Calculated density and volume per atom of crystals of three elements

For 15 crystals of three elements, I computed the density and volume per atom with GPAW at the PBE+D3(BJ) level, and the results are collected in the following table. I obtained the mean atomic mass from the formula, not from the calculations.

| crystal | mean atomic mass (u) | density (g/cm³) | volume per atom (Å³) |
|---|---|---|---|
| Sn5Se7S3 (Cm) | 82.84 | 5.59 | 24.59 |
| Ga8Se5S3 (P3m1) | 65.55 | 4.63 | 23.51 |
| Zr4Se5S3 (P3m1) | 71.33 | 5.14 | 23.04 |
| TaMoSe4 (P-6m2) | 98.80 | 8.01 | 20.49 |
| TiSnS4 (P2/m) | 49.14 | 4.00 | 20.39 |
| TiMoSe4 (P-3m1) | 76.62 | 6.27 | 20.28 |
| Ti3AgSe6 (P-3m1) | 72.53 | 6.01 | 20.05 |
| NbAsS4 (Cm) | 49.34 | 4.11 | 19.96 |
| ZrTiS4 (P-6m2) | 44.56 | 3.72 | 19.88 |
| AlB3As4 (P-6m2) | 44.89 | 3.77 | 19.79 |
| AlB3As4 (Imm2) | 44.89 | 3.87 | 19.28 |
| MoSeS (Pc) | 68.99 | 6.21 | 18.46 |
| ZrMo2S6 (Cm) | 52.83 | 4.82 | 18.21 |
| P2Se2O (P4/nmm) | 47.18 | 4.77 | 16.43 |
| SiCO4 (P6_3) | 17.35 | 2.47 | 11.67 |

As a tendency, the volume per atom and the mean atomic mass rise together: the crystals whose volume per atom is larger are mostly those whose mean atomic mass is higher. Ga8Se5S3 does not fit this tendency: its volume per atom is larger than that of TiMoSe4 (23.51 Å³ against 20.28 Å³), yet its mean atomic mass is lower (65.55 u against 76.62 u).